The table lists the density, longitudinal speed of sound and elastic constant C13 of 10 crystals of space group P4/mmm. All values were calculated with PET-MAD-S 1.6 in UPET.

| crystal | density (g/cm³) | longitudinal speed of sound (km/s) | C13 (GPa) |
|---|---|---|---|
| Tl2BrCl | 7.2 | 2.176 | 13 |
| LiPb | 8.0 | 2.484 | 30 |
| Rb4HCl3 | 2.7 | 3.204 | 4 |
| SrLi4Se2Br2 | 3.1 | 3.646 | 16 |
| Cd3PtTeSe3 | 8.2 | 3.681 | 41 |
| BaSrCl4 | 3.3 | 4.018 | 21 |
| TiRu2W | 12.3 | 5.217 | 160 |
| NbMo5 | 9.8 | 5.412 | 99 |
| Nb2RuMo | 9.7 | 5.417 | 89 |
| TaAl6Cu | 5.6 | 5.791 | 70 |

The elastic constant C13 ranges from 4 GPa for Rb4HCl3 to 160 GPa for TiRu2W. In most cases, a higher elastic constant C13 comes with a higher density. BaSrCl4 and Tl2BrCl go against this trend. BaSrCl4 has the higher elastic constant C13 of the two, 21 GPa against 13 GPa. Yet its density is lower: 3.3 g/cm³ against 7.2 g/cm³.